These are calculated values, not measured ones: formation energy, estimated Vickers hardness and Debye temperature for 10 crystals that contain aluminium, computed with PET-OMat-S using UPET 0.3.1.

| crystal | formation energy (eV/atom) | estimated Vickers hardness (GPa) | elastic Debye temperature (K) |
|---|---|---|---|
| AlGa6In5Sb9As3 (Cm) | −0.1556 | 4 | 226.14 |
| AlIn2SbAs2 (Cm) | −0.2310 | 4 | 244.88 |
| AlIn4As5 (Cm) | −0.2758 | 4 | 254.88 |
| GaAlSb2 (P-4m2) | −0.1421 | 4 | 266.75 |
| Al3GaSb4 (P-43m) | −0.1440 | 4 | 273.02 |
| Al2Ga3Sb3AsP (Cm) | −0.2363 | 5 | 296.99 |
| Al5Sb3As2 (I-4m2) | −0.2528 | 5 | 311.40 |
| AlGaIn4P6 (Pm) | −0.3127 | 5 | 330.31 |
| Al4AsP2N (Pm) | −0.5625 | 7 | 500.18 |
| AlGa2P2N (Imm2) | −0.4458 | 9 | 503.70 |

There is a tendency for the formation energy to be lower where the estimated Vickers hardness is higher. An exception to this is Al2Ga3Sb3AsP compared with AlIn4As5. Its estimated Vickers hardness is higher (5 GPa against 4 GPa), and still its formation energy (−0.2363 eV/atom) is higher than that of AlIn4As5 (−0.2758 eV/atom).